The table lists the density, transverse speed of sound and longitudinal speed of sound of 13 crystals that contain strontium, calculated with MACE-MPA-0 in MACE.

| crystal | density (g/cm³) | transverse speed of sound (km/s) | longitudinal speed of sound (km/s) |
|---|---|---|---|
| SrLi4Se2I2 (P4/mmm) | 3.36 | 1.750 | 3.329 |
| SrO (zinc blende) | 3.79 | 1.998 | 4.587 |
| Sr2TiOsS6 (I4/m) | 4.80 | 2.384 | 4.876 |
| SrGeS3 (cubic perovskite) | 3.81 | 2.479 | 4.783 |
| Sr2CaPbO (P4/mmm) | 5.49 | 2.511 | 4.110 |
| BaSrAl4Ga4 (C2/m) | 4.59 | 2.528 | 4.421 |
| SrCaMg4 (P6_3mc) | 2.09 | 2.856 | 4.921 |
| BaSrZnTeO6 (F-43m) | 6.22 | 2.860 | 5.320 |
| Sr2ZrTiO6 (Amm2) | 5.02 | 3.076 | 6.126 |
| SrCaO2 (Pnma) | 4.08 | 3.139 | 5.805 |
| Sr2TiReO6 (Fm-3m) | 6.65 | 3.381 | 6.393 |
| BaSr2Hf3O9 (Cmmm) | 7.62 | 3.575 | 6.194 |
| Sr2ZrSnO6 (C2/m) | 5.69 | 3.642 | 6.573 |

The highest density belongs to BaSr2Hf3O9 (7.62 g/cm³) and the lowest to SrCaMg4 (2.09 g/cm³). There is a general tendency for the transverse speed of sound to increase with the density. The tendency does not hold for Sr2TiOsS6 and SrCaMg4. Although Sr2TiOsS6 has the higher density of the two (4.80 g/cm³, 2.09 g/cm³), its transverse speed of sound of 2.384 km/s is lower than the 2.856 km/s of SrCaMg4. The mean density is 5.57 g/cm³ over the 8 crystals that contain oxygen and 3.73 g/cm³ over the remainder. Bear in mind that some of these crystals exist only on paper, and calculations like these cannot tell whether all of them can be made.